Calculated maximum zone-centre phonon frequency without LO shift and Debye temperature of crystals that contain mercury

The following table contains the maximum zone-centre phonon frequency without LO shift and Debye temperature of 9 crystals that contain mercury. None of the values are measured. They were obtained from calculations with PET-OMAD-S in UPET.

| crystal | max. phonon at Γ, no LO shift (cm⁻¹) | elastic Debye temperature (K) |
|---|---|---|
| HgCdSe2 (R3m) | 180.1 | 160 |
| Hg3Te2S (P3m1) | 238.7 | 136 |
| HgPbTeS (Pmm2) | 239.1 | 154 |
| MgHgTe2 (I-42d) | 245.8 | 123 |
| Zn3HgTeSe2S (Pm) | 266.9 | 217 |
| MgHgSe2 (P-4m2) | 275.5 | 169 |
| MgZn3Hg2S6 (Cm) | 367.2 | 244 |
| Mg2Zn3Hg3S8 (P3m1) | 395.4 | 230 |
| Zn3Be2Hg3S8 (P3m1) | 612.9 | 270 |

Crystals with a higher maximum zone-centre phonon frequency without LO shift tend to have a higher Debye temperature as well, although the relation is not strict. The comparison of MgHgTe2 with HgCdSe2 runs against this pattern. Although MgHgTe2 has a higher maximum zone-centre phonon frequency without LO shift (245.8 cm⁻¹ versus 180.1 cm⁻¹), its Debye temperature of 123 K is lower than that of HgCdSe2 (160 K).

The mean Debye temperature is 240 K among the 4 crystals that contain zinc and 148 K among those that do not. The values of Debye temperature span the interval between MgHgTe2, at 123 K, and Zn3Be2Hg3S8, at 270 K.

Not all of these crystals are necessarily obtainable in practice, since calculations like these cannot show that, and some exist only on paper.